This table gives calculated density of states near the Fermi level, substitution energy and distance to the site's neighbours for 8 point defects in crystals that contain tin. The method is PBEsol, and the program is the unnamed code.

```
crystal   crystal structure                                                                defect  DOS within 0.4 eV of the Fermi level (states/eV per atom)  substitution energy (eV)  mean distance to neighbours (Å)
Ge9Sn                   R3m                                            Ga-doped, cell of 40 atoms                                                       0.09                    -0.350                            2.429
Ge11Sn5                Pmm2                                            Ga-doped, cell of 32 atoms                                                       0.12                    -0.023                            2.472
Si3Sn                    Cm                                            Al-doped, cell of 24 atoms                                                       0.16                     0.403                            2.510
Ge3Sn                  P3m1                                            Bi-doped, cell of 36 atoms                                                       0.17                     0.930                            2.816
Au5Sn                   R32                                            Ca-doped, cell of 24 atoms                                                       0.30                    -1.730                            3.006
Ti2SnC             P6_3/mmc  In-doped, +1.6% biaxial strain in the (0001) plane, cell of 32 atoms                                                       0.47                     0.201                            3.073
In4Sn3Pb              I-42m                                            Bi-doped, cell of 32 atoms                                                       0.52                    -0.214                            3.130
La5Sn3O              I4/mcm                                             S-doped, cell of 36 atoms                                                       0.87                     2.971                            2.662
```

Of all entries, Bi-doped In4Sn3Pb shows the largest distance to the site's neighbours and Ga-doped Ge9Sn the smallest distance to the site's neighbours. As a rule, though not without exceptions, a higher density of states near the Fermi level goes with a larger distance to the site's neighbours in this table.

S-doped La5Sn3O and Ca-doped Au5Sn go against the tendency. With 0.87 states/eV per atom against 0.30 states/eV per atom, the density of states near the Fermi level of S-doped La5Sn3O is higher, while its distance to the site's neighbours, 2.662 Å, is smaller than that of Ca-doped Au5Sn, 3.006 Å. The 3 crystals that contain germanium have a mean distance to the site's neighbours of 2.572 Å, the others one of 2.876 Å. All defects are taken as neutral. Their energies are given for atoms exchanged with the pure elements.